# Crystals of space group R3m, with calculated minimum direct gap, elastic constant C11, mean nearest-neighbour distance and effective electron mass

This page collects calculated values of minimum direct gap, elastic constant C11, mean nearest-neighbour distance and effective electron mass for 11 crystals of space group R3m. All calculations were carried out in GPAW 26.7.0 with PBEsol.

```
crystal    minimum direct gap (eV)  C11 (GPa)  mean nearest-neighbour distance (Å)  electron mass (mₑ)
Na2Li2SeS                      2.6      48.60                               2.6869                0.29
Be3CdSe3S                      2.5     125.52                               2.2380                0.76
ZnSiCS                         1.9     266.67                               2.0342                0.32
AlCdPS                         1.8     118.96                               2.3665                0.17
Al2CS                          1.7     223.53                               2.0364                0.32
MgZnSe2                        1.6      87.05                               2.4716                0.13
VGaC2                          1.4     285.37                               1.9051                0.63
Zn3CdSe3S                      1.1     104.19                               2.4063                0.10
SnPbTeS                        1.0      90.49                               2.9679                0.54
BeHgS2                         0.9      94.71                               2.1981                0.14
AlGaSbAs                       0.4     114.89                               2.5145                0.08
```

The elastic constant C11 is highest for VGaC2 and lowest for Na2Li2SeS, with values of 285.37 GPa and 48.60 GPa respectively. In general, the mean nearest-neighbour distance falls as the elastic constant C11 rises, though not in every case. AlCdPS and BeHgS2 run counter to this tendency. AlCdPS has the higher elastic constant C11 of the two, 118.96 GPa against 94.71 GPa, but a larger mean nearest-neighbour distance, 2.3665 Å against 2.1981 Å. The 3 crystals that contain carbon have a mean elastic constant C11 of 258.52 GPa, compared with 98.05 GPa for the others.